Calculations with PBE in Quantum ESPRESSO 7.5 were made for 11 crystals that contain indium, and the density and volume per atom obtained from them are listed below. Unlike the other columns, the mean atomic mass was not calculated but taken from the chemical formula.

```
crystal     structure  density (g/cm³)  volume per atom (Å³)  mean atomic mass (u)
InCuAu2          Pmmm             13.6                 17.49                   143
In2O3            Pbca              7.1                 13.03                    56
ScInN2         P4/nmm              6.4                 12.24                    47
Sc3In2N5       I4/mmm              6.0                 12.10                    43
GaIn2SbAs2      I-4m2              5.3                 29.73                    95
Sc2Al2InN5       C2/m              5.1                 10.62                    33
Sc2GaInN4       P-42m              4.8                 14.18                    41
AlIn2As2P          Cm              4.6                 26.33                    73
InBSeF4         F-43m              4.6                 14.50                    40
InCl        CsCl type              4.4                 28.47                    75
AlInAsP           R3m              4.1                 24.93                    62
```

Crystals with a larger volume per atom tended to have a higher mean atomic mass as well. An exception was found in InBSeF4 and ScInN2. Although the volume per atom was larger for InBSeF4 (14.50 Å³) than for ScInN2 (12.24 Å³), the mean atomic mass of InBSeF4 was lower: 40 u against 47 u. Crystals that contain arsenic, of which there were 3, had a mean volume per atom of 27.00 Å³, compared with 15.33 Å³ for all others. Whether every one of these crystals could be made was not settled by such calculations. Some were known only on paper.